### A computational survey of maximum shift of a host atom and defect formation energy in point defects in crystals that contain sulfur

Using VASP 6.6.1 at the PBEsol level, we have calculated the maximum shift of a host atom and defect formation energy of 9 point defects in crystals that contain sulfur. The results are collected in the table below.

| crystal | crystal structure | defect | max. shift of a host atom (Å) | defect formation energy (eV) |
|---|---|---|---|---|
| MgZnCd2S4 | P3m1 | Mg vacancy, cell of 31 atoms | 0.1 | 5.7 |
| Zn2Cd2SeS3 | P3m1 | Se vacancy, cell of 31 atoms | 0.7 | 3.7 |
| KCu4S3 | P4/mmm | H interstitial, cell of 33 atoms | 1.2 | 0.5 |
| MnCr2S4 | spinel | S interstitial, cell of 29 atoms | 1.2 | 1.5 |
| Sn4Te3S5 | Cm | Te-on-Sn antisite (site 1 of 3), cell of 24 atoms | 0.1 | 0.9 |
| ZnCo2S4 | spinel | Co interstitial, cell of 29 atoms | 0.3 | 1.4 |
| Be3Cd3SeS5 | P3m1 | Be vacancy (site 3 of 3), cell of 35 atoms | 0.4 | 3.9 |
| SiSn3S8 | – | Si-on-Sn antisite (site 1 of 2), sheet, cell of 24 atoms | 0.2 | -0.4 |
| MgTiS3 | Cm | S vacancy (next to 3 Mg and 1 Ti), cell of 29 atoms | 0.6 | 1.7 |

No clear relationship between the defect formation energy and the maximum shift of a host atom emerges from this table.